# Calculated density and density of states near the Fermi level of crystals that contain indium

This table collects calculated density and density of states near the Fermi level for 15 crystals that contain indium, obtained with PBEsol as implemented in VASP.

| crystal | density (g/cm³) | DOS within 0.2 eV of the Fermi level (states/eV per atom) |
|---|---|---|
| InCu3Au3Sn (Pmm2) | 12.3 | 0.3 |
| BaInP (P6_3/mmc) | 5.5 | 0.5 |
| InAgAu2Sn4 (P2/m) | 9.5 | 0.4 |
| YInP2 (P4/mmm) | 5.1 | 0.4 |
| Mn3In2Co3 (P-4m2) | 8.7 | 0.7 |
| InN (rock salt) | 8.5 | 0.0 |
| InNiSi (I4mm) | 7.1 | 0.5 |
| In5Sb4P (R3m) | 5.5 | 0.0 |
| InB3N4 (P3m1) | 5.4 | 0.2 |
| InPdSi (I4mm) | 7.9 | 0.4 |
| InCu5 (R32) | 9.3 | 0.3 |
| GaIn2Bi2P (I-4m2) | 6.6 | 0.1 |
| Y3Mg2In (P-3m1) | 4.6 | 1.0 |
| InNiBi (half-Heusler) | 10.0 | 0.4 |
| InRu (CsCl type) | 11.1 | 1.1 |

Among these crystals, the highest density belongs to InCu3Au3Sn, at 12.3 g/cm³, and the lowest to Y3Mg2In, at 4.6 g/cm³. Sorting the entries by density gives no recognizable pattern in the density of states near the Fermi level. Split by whether they contain phosphorus, the crystals give mean values of density of 5.7 g/cm³ for the 4 that do and 8.6 g/cm³ for those that do not.